The table holds the band gap, mean nearest-neighbour distance and formation energy of 10 crystals of space group Aem2 that contain sulfur. All values are my own calculations with PBEsol, run in VASP.

| crystal | band gap (eV) | mean nearest-neighbour distance (Å) | formation energy (eV/atom) |
|---|---|---|---|
| GaCuHg2S4 | 0.000 | 2.34 | −0.384 |
| InAgS2 | 0.000 | 2.45 | −0.393 |
| Hg4Te2SeS | 0.000 | 2.65 | −0.153 |
| GaAuTeS | 0.000 | 2.43 | −0.211 |
| GaCuTeS | 0.000 | 2.37 | −0.336 |
| GaAgTeS | 0.000 | 2.43 | −0.306 |
| Ag2SiPbS4 | 0.268 | 2.30 | −0.305 |
| Zn2GaAgS4 | 0.704 | 2.31 | −0.641 |
| LiGaTeS | 0.905 | 2.41 | −0.744 |
| Ga2HgS4 | 1.021 | 2.30 | −0.552 |

Crystals with a larger mean nearest-neighbour distance mostly have a smaller band gap, though not without exceptions. Compare LiGaTeS with GaCuHg2S4: the first has the larger mean nearest-neighbour distance (2.41 Å against 2.34 Å) and still the larger band gap (0.905 eV against 0.000 eV). I note that Ag2SiPbS4 and Zn2GaAgS4 share nearly the same mean nearest-neighbour distance (2.30 Å, 2.31 Å) but differ clearly in band gap (0.268 eV, 0.704 eV).